## The density, Young's modulus and bulk modulus of crystals that contain antimony

Listed here are 8 crystals that contain antimony with their density, Young's modulus and bulk modulus, all calculated with PET-OMAD-S using UPET 0.3.1.

```
crystal,structure,density (g/cm³),Young's modulus (GPa),bulk modulus (GPa)
Al3In3Sb5As,Pm,5.0,58.68,47
AlGa2InSbAs3,Cm,5.1,77.64,57
AlIn3Sb3N,Pmm2,5.7,55.07,57
In3BSb2As2,Amm2,5.8,58.19,54
B6Sb5As,Cm,6.1,174.84,105
GeSn3Sb4,P-3m1,7.0,62.31,55
Lu3YNi4Sb4,P-43m,9.2,140.30,105
TaNbSb4,P2/m,9.5,168.24,105
```

At 9.5 g/cm³, the density of TaNbSb4 is the highest in the table. The density of Al3In3Sb5As, at 5.0 g/cm³, is the lowest. The densities and bulk moduli broadly rise together: crystals with a higher density mostly show a higher bulk modulus.

One departure from the tendency involves In3BSb2As2 and AlGa2InSbAs3. Although In3BSb2As2 has the higher density of the two, at 5.8 g/cm³ against 5.1 g/cm³, its bulk modulus of 54 GPa is lower than the 57 GPa of AlGa2InSbAs3. Taking the 4 crystals that contain indium separately gives a mean density of 5.4 g/cm³, while the remaining crystals average 7.9 g/cm³.